For 18 crystals of space group P3m1, we calculated the maximum atomic spin moment and formation energy. The calculations used PBEsol and were carried out in Quantum ESPRESSO.

| crystal | max. spin moment of an atom (μB) | formation energy (eV/atom) |
|---|---|---|
| TiAlInP3 | 0.570 | −0.334 |
| MnCrAsP | 2.073 | −0.326 |
| TiVCN | 0.220 | −0.816 |
| Al3CoPt4 | 1.209 | −0.524 |
| CoPd | 2.032 | 0.084 |
| Co3Ni2Pd | 1.856 | 0.074 |
| ZnCoSeO | 2.254 | −0.384 |
| CoNiCu3Pt | 1.771 | 0.030 |
| Mn2Co3Pd | 1.827 | 0.113 |
| MnZn5O6 | 3.784 | −1.427 |
| MgMnTe2 | 4.307 | −0.347 |
| CoNi2Cu2Rh | 1.753 | 0.086 |
| CoNiCu2 | 1.711 | 0.056 |
| Ni2PCl | 0.451 | −0.175 |
| Co2RhIr | 1.804 | 0.063 |
| MgCo3O4 | 2.370 | −1.110 |
| FeCo2Ni | 2.396 | 0.016 |
| Co6Ag5Ru3 | 1.754 | 0.293 |

The maximum atomic spin moment and the formation energy do not follow each other in any obvious way. Split the table in two. The 4 crystals that contain manganese average 2.998 μB in maximum atomic spin moment, and the remaining ones average 1.582 μB.

Whether all of these crystals can be made is a question these calculations leave open. Some exist only on paper.